For 9 crystals of space group Pmc2_1 that contain platinum, formation energy and lattice parameter a were calculated with PET-MAD-S 1.6 using UPET 0.3.1 and are tabulated below.

| crystal | formation energy (eV/atom) | a (Å) |
|---|---|---|
| PtIrGe2 | -0.4219 | 3.684 |
| ZrPtSi2 | -0.6179 | 3.167 |
| PdPtSi2 | -0.6072 | 3.484 |
| HfPtSi2 | -0.5690 | 3.201 |
| TaAl2Pt | -0.4832 | 4.572 |
| Pt2SiPb | -0.4005 | 3.847 |
| Pt2SiSn | -0.5365 | 3.771 |
| Pt2SiGe | -0.5657 | 3.641 |
| PdPtSiGe | -0.5227 | 3.560 |

The largest lattice parameter a belongs to TaAl2Pt, at 4.572 Å. The smallest lattice parameter a belongs to ZrPtSi2, at 3.167 Å. Where the formation energy is higher, the lattice parameter a is mostly larger as well. PtIrGe2 is an exception: its formation energy is higher than that of TaAl2Pt (-0.4219 eV/atom against -0.4832 eV/atom), yet its lattice parameter a is smaller (3.684 Å against 4.572 Å). The series Pt2SiGe 3.641 Å, Pt2SiSn 3.771 Å, Pt2SiPb 3.847 Å changes one element down a group, and the lattice parameter a grows with each step.